# Layer spacing and band gap of sheets that contain sulfur

Below, the layer spacing and band gap of 13 sheets that contain sulfur are shown. These values were obtained from LDA calculations in Quantum ESPRESSO 7.5.

| crystal | form | layer spacing (Å) | band gap (eV) |
|---|---|---|---|
| MoTeS | 3 layers | 6.49 | 0.000 |
| WS2 | 2 layers | 6.07 | 1.335 |
| HfS2 | turned 180°, S over Hf | 5.77 | 0.918 |
| ZrSeS | 2 layers | 5.89 | 0.410 |
| WSeS | turned 180°, S over W | 6.23 | 1.044 |
| MoSeS | 3 layers | 6.20 | 0.280 |
| ZrS2 | 3 layers | 5.64 | 0.798 |
| NbS2 | 3 layers | 5.94 | 0.000 |
| MoS2 | 2 layers | 6.03 | 1.170 |
| TaS2 | turned 180°, S over a hollow | 5.78 | 0.000 |
| PtSeS | 3 layers | 4.67 | 0.000 |
| PtS2 | 4 layers | 4.55 | 0.253 |
| SiS2 | 2 layers | 5.72 | 1.229 |

Of all entries, the layer spacing of MoTeS is largest (6.49 Å). That of PtS2 is smallest (4.55 Å). A clear link between layer spacing and band gap is not seen here. Averaged over the 3 crystals that contain molybdenum, the layer spacing is 6.24 Å. Averaged over the others, it is 5.63 Å.